Below are the outward shift of the neighbours, maximum shift of a host atom and defect formation energy for 10 point defects in crystals that contain zirconium, calculated with SevenNet-l3i5+D3(BJ) as implemented in SevenNet.

```json
[
  {"crystal": "ZrHfO4", "crystal structure": "I4_1/a", "defect": "Zr-on-Hf antisite, cell of 24 atoms", "mean outward shift of neighbours (Å)": 0.0, "max. shift of a host atom (Å)": 0.03, "defect formation energy (eV)": 0.61},
  {"crystal": "Zr2HfTiO8", "crystal structure": "I-4", "defect": "Ti-on-Zr antisite (8-fold site), cell of 24 atoms", "mean outward shift of neighbours (Å)": -0.1, "max. shift of a host atom (Å)": 0.09, "defect formation energy (eV)": 2.08},
  {"crystal": "ZrSeS", "crystal structure": "P3m1", "defect": "S vacancy, cell of 26 atoms", "mean outward shift of neighbours (Å)": 0.3, "max. shift of a host atom (Å)": 0.29, "defect formation energy (eV)": 3.09},
  {"crystal": "ZrSnS4", "crystal structure": "P-3m1", "defect": "S-on-Sn antisite, cell of 24 atoms", "mean outward shift of neighbours (Å)": -0.1, "max. shift of a host atom (Å)": 0.11, "defect formation energy (eV)": 3.51},
  {"crystal": "ZrTiN2O", "crystal structure": "Cc", "defect": "N vacancy (site 1 of 2), cell of 29 atoms", "mean outward shift of neighbours (Å)": 0.1, "max. shift of a host atom (Å)": 0.14, "defect formation energy (eV)": 3.51},
  {"crystal": "ZrSnC2", "crystal structure": "P3m1", "defect": "Sn vacancy (site 3 of 4), cell of 47 atoms", "mean outward shift of neighbours (Å)": 1.5, "max. shift of a host atom (Å)": 1.93, "defect formation energy (eV)": 3.98},
  {"crystal": "ZrHf2TiO8", "crystal structure": "Pm", "defect": "O vacancy (next to 1 Hf and 2 Zr), cell of 23 atoms", "mean outward shift of neighbours (Å)": 0.1, "max. shift of a host atom (Å)": 0.29, "defect formation energy (eV)": 5.85},
  {"crystal": "ZrHfSe3S", "crystal structure": "P3m1", "defect": "Zr vacancy, cell of 23 atoms", "mean outward shift of neighbours (Å)": 0.2, "max. shift of a host atom (Å)": 1.19, "defect formation energy (eV)": 6.49},
  {"crystal": "Zr2SiGeO8", "crystal structure": "I-4", "defect": "Ge-on-Zr antisite (site 2 of 2), cell of 24 atoms", "mean outward shift of neighbours (Å)": 0.0, "max. shift of a host atom (Å)": 0.10, "defect formation energy (eV)": 7.95},
  {"crystal": "ZrHfSi2O8", "crystal structure": "I-4m2", "defect": "Si vacancy (site 2 of 2), cell of 35 atoms", "mean outward shift of neighbours (Å)": 0.1, "max. shift of a host atom (Å)": 0.13, "defect formation energy (eV)": 14.69}
]
```

Splitting the table, the 6 crystals that contain oxygen come to a mean outward shift of the neighbours of 0.0 Å, and the others to 0.5 Å. As a rough rule in this table, the outward shift of the neighbours is larger for crystals whose maximum shift of a host atom is larger, although not every pair follows it. The trend breaks for the S-on-Sn antisite in ZrSnS4 relative to the Zr-on-Hf antisite in ZrHfO4, where a larger maximum shift of a host atom (0.11 Å rather than 0.03 Å) comes with an outward shift of the neighbours that is smaller, namely -0.1 Å rather than 0.0 Å. For all of these, the defects are neutral and the energies are referenced to atoms exchanged with the pure elements.